# Outward shift of the neighbours and maximum shift of a host atom in sulfur vacancies, computed values

For 12 sulfur vacancies, outward shift of the neighbours and maximum shift of a host atom were computed using PET-OMat-S+D3(BJ) in UPET 0.3.1, and the results are collected below.

| crystal | crystal structure | defect | mean outward shift of neighbours (Å) | max. shift of a host atom (Å) |
|---|---|---|---|---|
| Sn4SeS7 | Pm | S vacancy (site 4 of 7), cell of 23 atoms | 0.012 | 0.721 |
| ZrHfSn4Se4S8 | Cm | S vacancy (site 8 of 8), cell of 35 atoms | 0.009 | 0.720 |
| Sn3Se4S2 | P3m1 | S vacancy (site 1 of 2), cell of 35 atoms | 0.029 | 0.701 |
| ZnHgS2 | Cm | S vacancy (next to 3 Hg and 1 Zn), +0.5% biaxial strain in the (10-10) plane, cell of 31 atoms | -0.330 | 0.638 |
| MgZn5S6 | Cm | S vacancy (site 1 of 6), cell of 35 atoms | -0.265 | 0.539 |
| TiS2 | Fd-3m | S vacancy, cell of 23 atoms | 0.295 | 0.348 |
| Sb4SeS5 | Cm | S vacancy (site 2 of 5), cell of 29 atoms | -0.129 | 0.308 |
| ZnS | zinc blende | S vacancy, cell of 31 atoms | -0.306 | 0.306 |
| HfSeS | P3m1 | S vacancy, cell of 26 atoms | 0.236 | 0.239 |
| GaS | P6_3/mmc | S vacancy, +0.8% biaxial strain in the (0001) plane, cell of 31 atoms | -0.200 | 0.205 |
| WSeS | R3m | S vacancy, cell of 35 atoms | -0.013 | 0.079 |
| WMo3S8 | Pmm2 | S vacancy (site 3 of 4), cell of 23 atoms | -0.011 | 0.041 |

Within this set, the outward shift of the neighbours cannot be read off from the maximum shift of a host atom.